We report here the formation energy, mean nearest-neighbour distance and bulk modulus of 11 crystals that contain titanium. Each value comes from a PET-OMat-S calculation run in UPET.

\begin{tabular}{lrrr}
\hline
crystal & formation energy (eV/atom) & mean nearest-neighbour distance (Å) & bulk modulus (GPa) \\
\hline
TiTaNb5N7 (I4mm) & -1.089 & 2.176 & 293.25 \\
HfTiCN (Pm) & -1.373 & 2.171 & 243.96 \\
TiNbCo6 (P4/mmm) & -0.209 & 2.535 & 199.17 \\
TiMoN (C2) & -0.856 & 2.058 & 195.56 \\
Ti3MoN2 (Pc) & -1.112 & 2.047 & 184.64 \\
Ti3TaMn4 (C2/m) & -0.296 & 2.584 & 179.20 \\
TiTaAl2Co4 (P4/mmm) & -0.460 & 2.513 & 176.23 \\
TiNbAl2Rh4 (Pmm2) & -0.645 & 2.601 & 175.42 \\
Ti3AlRu2 (P4/mmm) & -0.587 & 2.667 & 163.54 \\
HfTiGe2 (P4/mmm) & -0.506 & 2.663 & 111.87 \\
TiWTe8 (P422) & -0.207 & 2.851 & 32.09 \\
\hline
\end{tabular}

At the upper end of the bulk modulus column stands TiTaNb5N7 with 293.25 GPa. At the lower end stands TiWTe8 with 32.09 GPa. There is a general tendency for the mean nearest-neighbour distance to be smaller in crystals whose bulk modulus is higher. Not every pair follows the rule. For TiTaNb5N7 the bulk modulus is 293.25 GPa and for Ti3MoN2 it is 184.64 GPa, yet the mean nearest-neighbour distance of TiTaNb5N7 (2.176 Å) is larger than that of Ti3MoN2 (2.047 Å). If the table is split into the 4 crystals that contain nitrogen and the remainder, the mean bulk modulus is 229.35 GPa in the first group and 148.22 GPa in the second.